## Crystals that contain zirconium: calculated band gaps

The band gaps in this table belong to 9 crystals that contain zirconium and result from calculations with rVV10 in VASP. All calculations use geometries relaxed beforehand with r2SCAN. Note the difference in origin: the calculations give the other values, while the formula gives the mean atomic mass.

| crystal | structure | band gap (eV) | mean atomic mass (u) |
|---|---|---|---|
| ZrSi3Ge2O12 | P1 | 4.22 | 28 |
| Zr2Si3GeO12 | P2 | 4.19 | 30 |
| ZrSiO4 | P2 | 4.39 | 31 |
| ZrSiC2 | P3m1 | 0.39 | 36 |
| ScZrAl6 | Fm-3m | 0.00 | 37 |
| ZrO2 | P4_2/mnm | 3.57 | 41 |
| ZrV2 | cubic Laves | 0.00 | 64 |
| ZrHfPb2O6 | P4/mmm | 2.36 | 78 |
| Zr3Ta5N8 | Amm2 | 0.00 | 81 |

In general, a higher mean atomic mass goes with a smaller band gap in this table. The tendency breaks for ZrHfPb2O6 and ScZrAl6. With 78 u against 37 u, the mean atomic mass of ZrHfPb2O6 is higher, yet its band gap (2.36 eV) is larger than that of ScZrAl6 (0.00 eV). The 5 crystals that contain oxygen have a mean band gap of 3.75 eV. The others average 0.10 eV.